For 12 crystals of space group Pmmm, the minimum optical phonon frequency, mean nearest-neighbour distance, maximum zone-centre phonon frequency without LO shift and density were calculated with UPET 0.3.1 at the PET-OMat-S level and are given in the table.

| crystal | min. optical phonon at Γ (cm⁻¹) | mean nearest-neighbour distance (Å) | max. phonon at Γ, no LO shift (cm⁻¹) | density (g/cm³) |
|---|---|---|---|---|
| Ta2ZnPb | -53.43 | 2.85 | 177 | 13.85 |
| Co2NiPt | 112.94 | 2.46 | 238 | 12.63 |
| Ta2AlAg | 54.72 | 2.77 | 296 | 11.95 |
| AlFePtRh | 93.37 | 2.64 | 276 | 11.29 |
| TiTaCoRu | 118.13 | 2.66 | 266 | 10.94 |
| FeNi5 | 100.60 | 2.48 | 283 | 8.86 |
| ZrHf3Si4 | -47.91 | 2.71 | 338 | 8.57 |
| MnFe2Ni | 129.46 | 2.49 | 268 | 8.29 |
| Zr2SiGe | 93.41 | 2.75 | 321 | 6.26 |
| Zn2Sn2TeSe3 | -86.97 | 2.84 | 135 | 6.04 |
| ZrNbSi2 | -107.84 | 2.67 | 389 | 5.84 |
| ZrAlB4 | 109.58 | 1.99 | 933 | 4.72 |

For most crystals in the table, a larger mean nearest-neighbour distance corresponds to a lower minimum optical phonon frequency. The trend is broken by Ta2AlAg and ZrNbSi2. With 2.77 Å, Ta2AlAg has a larger mean nearest-neighbour distance than ZrNbSi2 with 2.67 Å, but the minimum optical phonon frequency of Ta2AlAg (54.72 cm⁻¹) is higher than that of ZrNbSi2 (-107.84 cm⁻¹). The mean nearest-neighbour distance of TiTaCoRu is 2.66 Å and that of ZrNbSi2 is 2.67 Å, almost equal. Their minimum optical phonon frequencies differ clearly, 118.13 cm⁻¹ against -107.84 cm⁻¹. The table reports imaginary phonon frequencies as negative values. Any such value means that the structure is unstable in its present form.